For 10 point defects in crystals that contain phosphorus, the distance to the site's neighbours and change in volume per atom were calculated with r2SCAN, using the unnamed plane-wave code, and the results are collected in the following table.

| crystal | crystal structure | defect | mean distance to neighbours (Å) | change in volume (%) |
|---|---|---|---|---|
| Na2PS3 | C2/m | Ba-doped, cell of 36 atoms | 3.08 | 4.92 |
| NaSrIn3P4 | P-43m | Pb-doped, cell of 36 atoms | 2.65 | 3.67 |
| TaNbP2 | Cm | Zr-doped, cell of 36 atoms | 2.59 | 0.90 |
| AlInAsP | R3m | Si-doped, +3% biaxial strain in the (0001) plane, cell of 28 atoms | 2.53 | 0.38 |
| AlGaIn2P4 | Pm | 12.5% Si | 2.50 | 1.26 |
| CdP2 | Pna2_1 | 12.5% Au | 2.48 | -1.68 |
| AlGa3InBP6 | P1 | Ge-doped, cell of 48 atoms | 2.42 | 0.46 |
| LaFe4P12 | Im-3 | 25% Mn | 2.34 | 2.34 |
| In3AsP2 | Cm | 8.33% Ru | 2.31 | -2.50 |
| B6PN5 | P31m | 16.7% C | 1.62 | -1.98 |

A tendency can be seen in the table: where the distance to the site's neighbours is larger, the change in volume per atom is usually larger too. The trend does not hold for Si-doped AlInAsP and LaFe4P12 with 25% Mn: although Si-doped AlInAsP has the larger distance to the site's neighbours of the two (2.53 Å against 2.34 Å), its change in volume per atom of 0.38 % is smaller than the 2.34 % of LaFe4P12 with 25% Mn. Although the distance to the site's neighbours is almost equal for LaFe4P12 with 25% Mn (2.34 Å) and In3AsP2 with 8.33% Ru (2.31 Å), a clear difference in change in volume per atom is found, 2.34 % compared with -2.50 %. The largest distance to the site's neighbours in the table is found for Ba-doped Na2PS3, at 3.08 Å, and the smallest distance to the site's neighbours for B6PN5 with 16.7% C, at 1.62 Å.